Notes on work function and density of states near the Fermi level in sheets that contain selenium

Below are 6 sheets that contain selenium with their work function and density of states near the Fermi level. All values were calculated in VASP at the PBEsol level. These calculations use geometries relaxed earlier with PBE+D3(BJ).

```
crystal        form  work function (eV)  DOS within 0.2 eV of the Fermi level (states/eV per atom)
TiSnSe4    2 layers               5.756                                                       0.23
Hf3SnSe8   2 layers               5.745                                                       0.14
GeSeS      4 layers               5.713                                                       0.15
MoSnSe2S2  2 layers               5.645                                                       0.36
NbSnSe2S2  3 layers               5.471                                                       0.40
TiSe2      5 layers               5.383                                                       0.32
```

The work function broadly runs against the density of states near the Fermi level: a higher density of states near the Fermi level usually comes with a smaller work function. Against the trend, TiSnSe4 has a work function of 5.756 eV, larger than the 5.745 eV of Hf3SnSe8, even though its density of states near the Fermi level of 0.23 states/eV per atom is higher than the 0.14 states/eV per atom of Hf3SnSe8.